Crystals of three elements with their computed density and mean nearest-neighbour distance

Listed are 11 crystals of three elements together with their density and mean nearest-neighbour distance. The numbers come from calculations with PET-MAD-S 1.6, run in UPET. The mean atomic mass is not a calculated result. It follows directly from the chemical formula.

| crystal | structure | mean atomic mass (u) | density (g/cm³) | mean nearest-neighbour distance (Å) |
|---|---|---|---|---|
| Hf2Ta3C5 | Immm | 96 | 13.7 | 2.245 |
| GeSn3O8 | P2/m | 46 | 6.8 | 1.985 |
| CuAsS | Pnma | 57 | 4.9 | 2.279 |
| Lu4SeS3 | Pm-3m | 109 | 9.1 | 2.717 |
| Y2Sc3N5 | C2/m | 38 | 5.0 | 2.270 |
| In6AsP5 | C222 | 77 | 4.9 | 2.564 |
| TaWMo2 | Heusler | 139 | 14.2 | 2.766 |
| GaInO3 | R3c | 47 | 7.0 | 1.975 |
| Mg2In2O5 | P6_3/mmc | 40 | 5.1 | 2.023 |
| TaAl2Pt | Pmc2_1 | 107 | 11.3 | 2.732 |
| BaZrSe3 | P6_3/mmc | 93 | 5.4 | 2.871 |

Looking down the table, you will see that a higher mean atomic mass mostly comes with a higher density, although not in every case. GeSn3O8 runs against this trend. Its density is higher than that of In6AsP5 (6.8 g/cm³ against 4.9 g/cm³), yet its mean atomic mass is lower (46 u against 77 u). The volume per atom of In6AsP5 is 26.2 Å³, that of GeSn3O8 only 11.4 Å³. This is why In6AsP5 ends up less dense although its atoms are heavier, since density is mass per atom over volume per atom. The same kind of exception appears for Mg2In2O5 and CuAsS. The density of Mg2In2O5 is higher (5.1 g/cm³ against 4.9 g/cm³ for CuAsS), and still its mean atomic mass is lower, with 40 u compared with 57 u. CuAsS is the less dense of the two even though its atoms are heavier than those of Mg2In2O5. The reason is that they take up more room, 19.3 Å³ per atom against 12.9 Å³, and density is mean atomic mass divided by volume per atom.